For each of 9 films with (001) faces, the mean nearest-neighbour distance and surface energy were calculated with PET-MAD-S 1.6 using UPET and are given in the table below.

| crystal | crystal structure | film | mean nearest-neighbour distance (Å) | surface energy (J/m²) |
|---|---|---|---|---|
| Al9Ir2(001) | P2_1/c | 4.4 Å | 2.4253 | 1.7 |
| W(001) | bcc | 11.0 Å | 2.6791 | 4.3 |
| Ta2NbC3(001) | I4/mmm | 6.7 Å | 2.1682 | 1.5 |
| Zr2Ag(001) | I4/mmm | 6.1 Å | 2.9434 | 2.6 |
| TiSi(001) | Pnma | 5.0 Å | 2.4548 | 2.5 |
| TiO2(001) | P4_2/mnm | 7.4 Å | 1.8659 | 1.9 |
| BeAu(001) | P2_13 | 11.6 Å | 2.4012 | 1.2 |
| WSi2(001) | I4/mmm | 11.7 Å | 2.5618 | 2.2 |
| Cu2Ru(001) | I4/mmm | 17.5 Å | 2.5610 | 1.9 |

W(001) has the highest surface energy in the table, 4.3 J/m², and BeAu(001) the lowest, 1.2 J/m². Sorting by mean nearest-neighbour distance shows a tendency: a larger mean nearest-neighbour distance is usually paired with a higher surface energy. The tendency does not hold for BeAu(001) and TiO2(001). Although BeAu(001) has the larger mean nearest-neighbour distance, 2.4012 Å against 1.8659 Å, its surface energy of 1.2 J/m² is lower than the 1.9 J/m² of TiO2(001).